The following table holds calculated distance to the site's neighbours and change in volume per atom for 8 point defects in crystals that contain copper. The calculations used PET-OMat-S and were run in UPET.

| crystal | crystal structure | defect | mean distance to neighbours (Å) | change in volume (%) |
|---|---|---|---|---|
| CuPN2 | I-42d | Fe-doped, cell of 32 atoms | 1.84 | 1.13 |
| Cu3TeS3Cl | Cm | O-doped, +0.5% biaxial strain in the (11-20) plane, cell of 32 atoms | 1.91 | -1.44 |
| Cu2As2O7 | C2 | 16.7% Ag | 2.17 | 0.81 |
| SrCu2O2 | I4_1/amd | Cl-doped, cell of 30 atoms | 2.25 | 4.30 |
| Cu2S | I4_1/amd | Cl-doped, cell of 24 atoms | 2.43 | 1.24 |
| AlCuS2 | I-42d | Br-doped, cell of 32 atoms | 2.73 | 1.90 |
| Cu7Ag2Au3 | P-4m2 | 14.3% Mn | 2.79 | 1.81 |
| AlCu | C2/m | 20% Hg | 2.81 | 5.51 |

Crystals with a larger distance to the site's neighbours tend to have a larger change in volume per atom as well, though not without exception. Cu7Ag2Au3 with 14.3% Mn and Cl-doped SrCu2O2 go against this tendency: Cu7Ag2Au3 with 14.3% Mn has the larger distance to the site's neighbours of the two (2.79 Å against 2.25 Å), yet its change in volume per atom, 1.81 %, is smaller than that of Cl-doped SrCu2O2, 4.30 %. Of the crystals in the table, AlCu with 20% Hg has the largest distance to the site's neighbours, 2.81 Å, and Fe-doped CuPN2 the smallest distance to the site's neighbours, 1.84 Å.